**Calculated degree of spin polarisation near the Fermi level and volume per atom of crystals of three elements**

For 6 crystals of three elements, the table gives the degree of spin polarisation near the Fermi level and volume per atom as calculated with PBE in VASP.

```
crystal  structure  degree of spin polarisation (%)  volume per atom (Å³)
MnFe2Ni       P2/m                               26                10.874
Co2SiGe     P2_1/m                               25                12.462
La2NiO4     I4/mmm                               39                13.476
LiEuO2        R-3m                              100                16.278
EuAgO2        R-3m                              100                17.934
MnHgSe2       P3m1                               45                28.105
```

No crystal here exceeds MnHgSe2 in volume per atom, and none falls below MnFe2Ni. A higher degree of spin polarisation near the Fermi level is, for the most part, accompanied by a larger volume per atom. Compare LiEuO2 and MnHgSe2: the first has the higher degree of spin polarisation near the Fermi level, 100 % against 45 %, but its volume per atom is smaller, 16.278 Å³ against 28.105 Å³.